### Calculated densities of states near the Fermi level of crystals of space group C222

Calculated values (r2SCAN+rVV10, VASP 6.6.1) of the densities of states near the Fermi level are tabulated for 8 crystals of space group C222. Geometries: relaxed earlier with PBE. The column of mean atomic mass was obtained from the formula alone.

```
crystal      mean atomic mass (u)  DOS within 0.2 eV of the Fermi level (states/eV per atom)
Ti2CrSi6                     35.1                                                       0.34
TaNb2Si6                     59.5                                                       0.35
Ta2CrSi6                     64.7                                                       0.37
Ta2NbSi6                     69.3                                                       0.35
TaW2Si6                      79.7                                                       0.24
Hf2CoPt3Si4                 111.3                                                       0.43
CuPdSn8                     112.0                                                       0.38
AuSn8Sb                     126.8                                                       0.47
```

Density of states near the Fermi level: maximum for AuSn8Sb (0.47 states/eV per atom), minimum for TaW2Si6 (0.24 states/eV per atom). A higher density of states near the Fermi level tends to go with a higher mean atomic mass, though not in every case. TaNb2Si6 and TaW2Si6 run against this. TaNb2Si6 has the higher density of states near the Fermi level (0.35 states/eV per atom against 0.24 states/eV per atom), but its mean atomic mass, 59.5 u, is lower than the 79.7 u of TaW2Si6.